### Refractive index, transverse speed of sound and shear modulus of crystals that contain silicon

None of the values below were measured. The refractive index, transverse speed of sound and shear modulus of these 10 crystals that contain silicon were calculated with PBEsol in the unnamed code.

| crystal | structure | long-wavelength refractive index | transverse speed of sound (km/s) | shear modulus (GPa) |
|---|---|---|---|---|
| Zr3Si3N8 | R3 | 2.68 | 3.886 | 72 |
| Hf3Si3N8 | P-6 | 2.37 | 2.472 | 40 |
| SiGeSnN4 | Pm | 2.33 | 3.527 | 63 |
| Si3SnO8 | Immm | 1.94 | 5.385 | 149 |
| La2CdSiO6 | R-3 | 2.22 | 2.495 | 44 |
| Zr2HfSi3N8 | Pm | 2.51 | 2.791 | 39 |
| AlAgSiS4 | I-4 | 2.39 | 2.471 | 20 |
| Ge2SiN4 | Cc | 2.32 | 4.721 | 113 |
| SiO2 | rutile | 1.87 | 7.031 | 209 |
| Hf2SiSnO8 | Immm | 2.13 | 3.577 | 100 |

Where the shear modulus is higher, the transverse speed of sound is mostly higher too. Hf3Si3N8 and Zr2HfSi3N8 go against this tendency. Hf3Si3N8 has the higher shear modulus (40 GPa against 39 GPa), yet its transverse speed of sound is lower than that of Zr2HfSi3N8: 2.472 km/s compared with 2.791 km/s.

A word of caution: calculations like these do not show that each crystal can be made, and some have never existed outside of paper.